**Crystals of three elements: density, formation energy and mean nearest-neighbour distance**

The density, formation energy and mean nearest-neighbour distance of 10 crystals of three elements were calculated with r2SCAN in GPAW, and the results are collected in the following table. No calculation is needed for the mean atomic mass, which follows from the composition given by the formula.

```
crystal   structure  density (g/cm³)  formation energy (eV/atom)  mean nearest-neighbour distance (Å)  mean atomic mass (u)
Li6TeC        P-6m2              2.4                      −0.168                                 2.24                  22.7
Li3SbS4       I-43m              2.8                      −0.870                                 2.51                  33.9
NbSi5C6        P3m1              3.8                      −0.180                                 1.91                  25.4
InAgBr4      P2_1/c              5.1                      −0.920                                 2.68                  90.4
TiAl6W         C2/m              5.4                      −0.332                                 2.68                  49.2
ZnCdTe2      Pmn2_1              5.7                      −0.551                                 2.69                 108.2
BaGa3Au2      P-3m1              9.1                      −0.456                                 2.79                 123.4
V2WC3         P-62c              9.2                      −0.173                                 2.14                  53.6
NiPd7B4          Cm              9.5                      −0.231                                 2.06                  70.6
Hf3SnC2       P-3m1             10.2                       0.103                                 2.06                 113.0
```

A larger mean nearest-neighbour distance is, for most entries, accompanied by a lower formation energy. This does not apply to every pair. Li6TeC has a larger mean nearest-neighbour distance than NiPd7B4 (2.24 Å and 2.06 Å) and nevertheless a higher formation energy (−0.168 eV/atom and −0.231 eV/atom).

Likewise, BaGa3Au2 combines a larger mean nearest-neighbour distance than InAgBr4 (2.79 Å versus 2.68 Å) with a higher formation energy (−0.456 eV/atom versus −0.920 eV/atom). BaGa3Au2 and NbSi5C6 mark the two ends of the mean nearest-neighbour distance range, at 2.79 Å and 1.91 Å respectively.